We computed refractive indices with LDA in Quantum ESPRESSO 7.5 for 7 crystals that contain oxygen, and the table gives the results. For the structures, we relied on a prior relaxation with r2SCAN. The mean atomic mass simply comes from the formula and is not an output of the calculations.

| crystal | structure | mean atomic mass (u) | long-wavelength refractive index |
|---|---|---|---|
| SnPbO3 | R3m | 74.78 | 2.41 |
| HfPbO3 | R3m | 86.74 | 2.40 |
| AlCuO2 | P6_3/mmc | 30.63 | 2.39 |
| KNbO3 | P4mm | 36.00 | 2.37 |
| Ba2SrO3 | Cmcm | 68.38 | 2.11 |
| MgO | wurtzite | 20.15 | 1.74 |
| AlPO4 | I-4 | 20.33 | 1.47 |

Looking at the refractive index, SnPbO3 sits at the top with 2.41, while AlPO4 is at the bottom with 1.47. The refractive index and the mean atomic mass move in the same direction for most of these crystals, with a higher refractive index generally meaning a higher mean atomic mass. The tendency does not hold for AlCuO2 and Ba2SrO3. The refractive index is 2.39 for AlCuO2 and 2.11 for Ba2SrO3, while the mean atomic mass is 30.63 u and 68.38 u respectively, so the mean atomic mass of AlCuO2 is lower. Compare HfPbO3 and KNbO3: almost equal in refractive index (2.40 against 2.37), but well apart in mean atomic mass (86.74 u against 36.00 u).